# Computed values of refractive index and effective hole mass for crystals that contain copper

The table below lists the refractive index and effective hole mass of 6 crystals that contain copper, as calculated with PBE in the unnamed plane-wave code. The mean atomic mass is included for reference. It is fixed by the formula and does not come from the calculations.

```
crystal     structure  long-wavelength refractive index  hole mass (mₑ)  mean atomic mass (u)
NbCu3Se4        P-43m                              2.71             0.6                 74.93
NbCu3Se3S         R3m                              2.67             0.6                 69.06
NbCu3Se2S2       Cmm2                              2.62             0.7                 63.20
NbCu3SeS3         R3m                              2.57             0.8                 57.34
NbCu3S4         P-43m                              2.52             0.8                 51.47
CsCu2Br3         Cmcm                              1.87             2.7                 83.29
```

A tendency can be seen in the table: where the refractive index is higher, the effective hole mass is usually smaller. The refractive index ranges from 1.87 for CsCu2Br3 to 2.71 for NbCu3Se4.